Crystals that contain phosphorus: mean nearest-neighbour distance, formation energy and band gap

This table gathers calculated mean nearest-neighbour distance, formation energy and band gap for 9 crystals that contain phosphorus. The calculations were done in the unnamed plane-wave code with r2SCAN. Note for the mean atomic mass: it comes from the formula alone, not from the calculations.

```
crystal     structure  mean atomic mass (u)  mean nearest-neighbour distance (Å)  formation energy (eV/atom)  band gap (eV)
Ga4SbP3         P-43m                 61.70                                 2.42                     -0.3866           0.74
Zn2Pb2As3P        R3m                100.11                                 2.52                     -0.0802           0.00
Ga7As5P2          R3m                 66.04                                 2.41                     -0.4706           1.24
Lu2BiP         P4/nmm                147.47                                 2.72                     -0.9762           0.00
GaIn2B2P5         R3m                 47.59                                 2.18                     -0.0437           0.18
GaIn5AsP5        Pmm2                 72.80                                 2.53                     -0.3829           0.89
NbNi4P2      P4_2/mnm                 55.66                                 2.26                     -0.6608           0.00
SrCaCu2P2       P-3m1                 52.79                                 2.60                     -0.9784           0.00
ScGaP2O8          P-4                 25.38                                 1.59                     -2.6483           5.72
```

The mean nearest-neighbour distance spans from 1.59 Å for ScGaP2O8 to 2.72 Å for Lu2BiP. Crystals with a higher mean atomic mass mostly have a larger mean nearest-neighbour distance as well. Not every pair fits. Ga7As5P2 has a mean atomic mass of 66.04 u and SrCaCu2P2 one of 52.79 u, so the mean atomic mass of Ga7As5P2 is higher, but the mean nearest-neighbour distance of Ga7As5P2 is smaller: 2.41 Å, compared with 2.60 Å for SrCaCu2P2.